Results for films that contain arsenic: band gap, mean nearest-neighbour distance, surface energy and electron affinity

Calculations with PBEsol in Quantum ESPRESSO 7.5 give the band gap, mean nearest-neighbour distance, surface energy and electron affinity of 11 films that contain arsenic. The table collects the results.

| crystal | crystal structure | film | band gap (eV) | mean nearest-neighbour distance (Å) | surface energy (J/m²) | electron affinity (eV) |
|---|---|---|---|---|---|---|
| BaCa2As2(100) | Cmc2_1 | 4.6 Å | 0.790 | 2.92 | 0.6 | 2.39 |
| KSnAs(10-10) | P6_3mc | 3.6 Å | 0.620 | 2.78 | 0.4 | 3.70 |
| InAs(110) | zinc blende | 12.9 Å | 0.548 | 2.62 | 0.5 | 4.31 |
| In3As2P(11-20) | P3m1 | 6.4 Å | 0.423 | 2.58 | 0.6 | 4.59 |
| In2AsP(11-20) | R3m | 10.6 Å | 0.852 | 2.56 | 0.6 | 4.15 |
| GaTlAsP(11-20) | P3m1 | 10.2 Å | 0.599 | 2.45 | 0.3 | 4.28 |
| Ga2InAs3(110) | Cmc2_1 | 4.0 Å | 1.885 | 2.43 | 0.5 | 3.58 |
| Al3In2As3P2(11-20) | R3m | 6.1 Å | 0.448 | 2.42 | 0.8 | 4.91 |
| Ga2AsP(11-20) | R3m | 3.9 Å | 1.643 | 2.32 | 0.6 | 3.76 |
| SrAs2O6(11-20) | P-31m | 4.9 Å | 3.199 | 1.82 | 0.7 | 3.39 |
| InBAsN(11-20) | R3m | 6.9 Å | 0.276 | 1.77 | 0.9 | 4.47 |

At the top of the range lies SrAs2O6(11-20), with a band gap of 3.199 eV. At the bottom lies InBAsN(11-20), with 0.276 eV. On the whole, the electron affinity is smaller where the band gap is larger. This is a tendency, not a law. Compare In2AsP(11-20) and KSnAs(10-10). The band gap of In2AsP(11-20) is larger, at 0.852 eV against 0.620 eV. Yet its electron affinity is larger: 4.15 eV against 3.70 eV.